The 16 crystals that contain silicon in the table were treated with PBEsol in Quantum ESPRESSO, and their mean nearest-neighbour distance, Young's modulus, linear thermal expansion coefficient at 300 K and Grüneisen parameter are given as calculated.

```
crystal      structure  mean nearest-neighbour distance (Å)  Young's modulus (GPa)  linear thermal expansion at 300 K (×10⁻⁶/K)  Grüneisen parameter at 300 K
LiPd2Si        Heusler                               2.5450                 128.25                                        13.15                         2.163
Ni3IrSi8         Pm-3m                               2.3498                 176.43                                         8.36                         1.662
TaNiSi    half-Heusler                               2.4288                 210.40                                         6.84                         1.602
LaIr2Si2        I4/mmm                               2.5622                 264.35                                         7.15                         1.567
RuWSi     half-Heusler                               2.4988                 230.96                                         4.65                         1.462
LiInSi    half-Heusler                               2.6818                 104.01                                        14.31                         1.251
RuSiO4          I4_1md                               1.8031                 384.90                                         4.23                         1.217
Hf3SiO8           Immm                               1.9062                 273.45                                         4.46                         1.106
SiSn3O8           Immm                               1.9040                 236.17                                         4.73                         1.049
SiGe7            P-43m                               2.4267                 123.25                                         5.72                         0.725
Si4GeC3          P-43m                               1.9898                 262.72                                         3.08                         0.665
SiGe              Pmma                               2.3918                 136.73                                         4.00                         0.579
SiC              P-6m2                               1.7562                 374.94                                         2.09                         0.576
SiGe             P-3m1                               2.3845                 130.62                                         3.74                         0.540
In2Si2O7          C2/m                               1.7212                 167.24                                         2.18                         0.438
Si2As2O         Cmc2_1                               1.9434                  69.02                                         4.28                         0.182
```

Crystals with a larger linear thermal expansion coefficient at 300 K tend to have a larger Grüneisen parameter as well. Si2As2O is an exception: its linear thermal expansion coefficient at 300 K is larger than that of Si4GeC3 (4.28 ×10⁻⁶/K against 3.08 ×10⁻⁶/K), yet its Grüneisen parameter is smaller (0.182 against 0.665). Another counterexample concerns LiInSi and TaNiSi. Although LiInSi has the larger linear thermal expansion coefficient at 300 K of the two (14.31 ×10⁻⁶/K versus 6.84 ×10⁻⁶/K), its Grüneisen parameter is smaller (1.251 versus 1.602).